Films with (110) faces compared by work function and mean nearest-neighbour distance

Calculated values of work function and mean nearest-neighbour distance for 9 films with (110) faces follow. All runs used PBE in CP2K.

```
crystal        crystal structure                     film  work function (eV)  mean nearest-neighbour distance (Å)
Nb(110)                      bcc                    9.4 Å                4.57                                 2.78
Zr2CuPt(110)                   –   9 Å, Cu at the surface                3.80                                 2.75
Pt(110)                      fcc                    5.6 Å                5.51                                 2.71
Sc2ZnPt(110)             Heusler                    4.6 Å                3.63                                 2.67
Ga2In3P5(110)                  –  10 Å, Ga at the surface                5.12                                 2.60
Al4Ni(110)                  I4/m                    4.3 Å                4.39                                 2.55
TiRh2W(110)               P4/mmm                    3.9 Å                4.23                                 2.54
In2SbN(110)                    –    9 Å, N at the surface                4.51                                 2.42
WO2(110)                P4_2/mnm                   14.0 Å                5.27                                 1.96
```

Knowing the work function of a crystal in this table says little about its mean nearest-neighbour distance. The work function is largest for Pt(110) (5.51 eV) and smallest for Sc2ZnPt(110) (3.63 eV).